For 15 point defects in crystals that contain aluminium, the distance to the site's neighbours and change in volume per atom were calculated with CHGNet 0.3.0, using the chgnet package, and are summarised in the table.

| crystal | crystal structure | defect | mean distance to neighbours (Å) | change in volume (%) |
|---|---|---|---|---|
| Al2CuIr | P4/mmm | 6.25% Zn | 2.62 | 0.10 |
| ScAl2 | cubic Laves | 12.5% Hf | 3.15 | -0.49 |
| AlNi | R-3m | 12.5% Co | 2.61 | -0.16 |
| Al2CO | P-6m2 | N-doped, cell of 32 atoms | 2.02 | -0.13 |
| AlGa2As3 | Cmc2_1 | S-doped, cell of 24 atoms | 2.46 | -1.14 |
| Ti3NbAl2N2 | P3m1 | Bi-doped, cell of 32 atoms | 2.67 | 3.72 |
| AlAs | zinc blende | Re-doped, cell of 54 atoms | 2.43 | -0.19 |
| AlCo | CsCl type | 25% Ni | 2.48 | 0.54 |
| MgAl2Cu | Cmcm | 12.5% Li | 2.67 | 0.97 |
| InAlSb2 | P3m1 | 25% Zn | 2.70 | -3.10 |
| Sc3AlInN5 | Cm | Ti-doped, cell of 30 atoms | 2.16 | -0.43 |
| ScAlO3 | R3c | Sn-doped, cell of 40 atoms | 2.09 | 3.02 |
| AlGaIn2N4 | Pm | As-doped, cell of 32 atoms | 2.48 | 4.46 |
| Al4Ni3 | C2/m | 8.33% Pd | 2.71 | 1.71 |
| Sc4AlN5 | Immm | 10% O | 2.27 | 0.57 |

Within this set, the distance to the site's neighbours cannot be inferred from the change in volume per atom, as no clear relation between them is seen. If the table is divided, the 4 crystals that contain nitrogen give a mean change in volume per atom of 2.08 %, and the others give 0.10 %. For As-doped AlGaIn2N4, a change in volume per atom of 4.46 % is obtained, the largest in the table. The smallest, -3.10 %, is obtained for InAlSb2 with 25% Zn.